For 15 crystals that contain boron, we calculated the c-axis lattice thermal conductivity at 300 K, band gap and mean nearest-neighbour distance with PBEsol, using VASP 6.6.1. The results are collected in the following table. Unlike the other columns, the mean atomic mass is simply worked out from the formula.

\begin{tabular}{lrrrrr}
\hline
crystal & structure & c-axis lattice thermal conductivity at 300 K (W/(m K)) & band gap (eV) & mean atomic mass (u) & mean nearest-neighbour distance (Å) \\
\hline
BP & R-3m & 309 & 0.66 & 21 & 1.86 \\
B8PN7 & P3m1 & 236 & 2.92 & 13 & 1.60 \\
AgBO2 & I-42d & 7 & 1.21 & 38 & 1.72 \\
BNO4 & I-4 & 74 & 6.39 & 15 & 1.40 \\
Al2BSbP2 & P3m1 & 34 & 0.66 & 41 & 2.22 \\
LiBO2 & I-42d & 35 & 7.13 & 12 & 1.60 \\
AlB2Sb3 & I-4m2 & 26 & 0.18 & 69 & 2.36 \\
KBe2BO3F2 & R32 & 1 & 6.16 & 17 & 1.60 \\
Al3B2As3P2 & R3m & 12 & 0.42 & 39 & 2.19 \\
B3SbP2 & I-4m2 & 79 & 0.37 & 36 & 2.02 \\
AlBO3 & R-3c & 40 & 5.76 & 17 & 1.49 \\
LiSnBO4 & I-4 & 8 & 2.79 & 29 & 1.62 \\
BPS4 & I-4 & 19 & 2.22 & 28 & 1.95 \\
B3BiAs2 & P3m1 & 49 & 0.20 & 65 & 2.10 \\
CsBe2BO3F2 & R32 & 1 & 6.06 & 28 & 1.63 \\
\hline
\end{tabular}

In this table, the mean atomic mass and the c-axis lattice thermal conductivity at 300 K show no clear relation. Among the entries, 6 crystals contain phosphorus. Their c-axis lattice thermal conductivity at 300 K averages 115 W/(m K), and that of the other crystals 27 W/(m K).

Not all of these crystals may be possible to make, and calculations of this kind can't tell us which. Some exist only on paper.